For 11 crystals of space group R3m, the band gaps were calculated with mBJ. The program used was VASP. The table below shows the results. The structures used here are not relaxed with the same method. They were relaxed earlier with HSE06. The mean atomic mass in the table is not a result of the calculations. It follows directly from the chemical formula.

```
crystal     mean atomic mass (u)  band gap (eV)
RbNbO3                     45.27           3.60
BaTiO3                     46.64           3.46
KNbO3                      36.00           3.33
BaSrTi2O6                  41.67           3.27
SiC                        20.05           2.97
InGaZnO4                   44.85           2.94
Zn4CdSe3S2                 67.50           2.70
NbAg3Te3Se                109.79           1.22
GePb3Te4                  150.58           1.08
Ge3PbTe4                  116.94           0.82
GeTe                      100.11           0.62
```

The largest band gap in the table belongs to RbNbO3 (3.60 eV), and the smallest to GeTe (0.62 eV). Crystals with a larger band gap mostly have a lower mean atomic mass. This is a tendency, not a strict rule. RbNbO3 and SiC do not follow this tendency. RbNbO3 has the larger band gap (3.60 eV against 2.97 eV), but its mean atomic mass is higher (45.27 u against 20.05 u). A further exception is BaTiO3 compared with BaSrTi2O6. The band gap of BaTiO3 is larger (3.46 eV versus 3.27 eV), while its mean atomic mass is higher (46.64 u versus 41.67 u). If we take the 4 crystals that contain tellurium, their average band gap is 0.94 eV. The remaining crystals average 3.18 eV.